For 9 films with (11-20) faces, we calculated the minimum direct gap, ionisation energy and electron affinity with PBE+D3 in GPAW 26.7.0, and the results are listed in the table. Before these calculations, the structures had been relaxed with PBE, which is not the method used for the values here.

```
crystal,crystal structure,film,minimum direct gap (eV),ionisation energy (eV),electron affinity (eV)
AlInSbP(11-20),P3m1,6.4 Å,0.71,4.803,4.451
Ga2InSbAs2(11-20),P3m1,8.6 Å,0.89,4.836,3.942
AlGaSbAs(11-20),P3m1,8.5 Å,1.18,4.926,3.746
GaInAsP(11-20),P3m1,6.2 Å,1.42,5.392,4.309
AlGaSbP(11-20),R3m,4.1 Å,1.68,5.364,3.682
MgZnCdTe3(11-20),P3m1,6.8 Å,1.82,5.406,3.590
Al2SbAs(11-20),R3m,4.2 Å,1.90,5.211,3.467
AlH3(11-20),R-3c,6.7 Å,2.58,6.499,4.228
Al2PN(11-20),P3m1,3.5 Å,2.71,5.703,3.069
```

In most cases, going to a crystal with a higher ionisation energy also brings a larger minimum direct gap. The tendency does not hold everywhere. Take GaInAsP(11-20) and Al2SbAs(11-20): GaInAsP(11-20) has the higher ionisation energy, 5.392 eV against 5.211 eV, but its minimum direct gap of 1.42 eV is smaller than the 1.90 eV of Al2SbAs(11-20). Of all the crystals listed, Al2PN(11-20) has the largest minimum direct gap (2.71 eV) and AlInSbP(11-20) the smallest (0.71 eV).